# Gap between filled and empty levels and defect formation energy computed for point defects in crystals that contain zirconium

Listed below are 8 point defects in crystals that contain zirconium together with their gap between filled and empty levels and defect formation energy. All values were obtained from PBE calculations performed in the unnamed code.

```
crystal     crystal structure                                                       defect  gap between filled and empty levels (eV)  defect formation energy (eV)
Ba2ZrSnO6               Fm-3m                          Sn-on-Zr antisite, cell of 40 atoms                                      2.61                           5.8
ZrTi2Pb3O9               Cmm2                          Zr-on-Ti antisite, cell of 30 atoms                                      2.37                          -0.5
Zr2Sn2SeS7                 Cm                            Se interstitial, cell of 25 atoms                                      0.13                           0.6
ZrTiTe2Se2                  –  Se vacancy (next to 1 Ti and 2 Zr), sheet, cell of 35 atoms                                      0.00                           2.7
Mg2ZrTiS6                  R3                          Mg-on-Zr antisite, cell of 40 atoms                                      0.00                           3.8
Li2ZrTeO6                  R3                                 Zr vacancy, cell of 39 atoms                                      0.00                          15.6
ZrSnSe2S2                   –                          Se vacancy, sheet, cell of 35 atoms                                      0.00                           0.4
Zr3N4                   Fd-3m                            Cu interstitial, cell of 29 atoms                                      0.00                           2.4
```

No systematic connection between the gap between filled and empty levels and the defect formation energy is apparent in these data. Within the table, the defect formation energy is highest for the Zr vacancy in Li2ZrTeO6, at 15.6 eV, and lowest for the Zr-on-Ti antisite in ZrTi2Pb3O9, at -0.5 eV.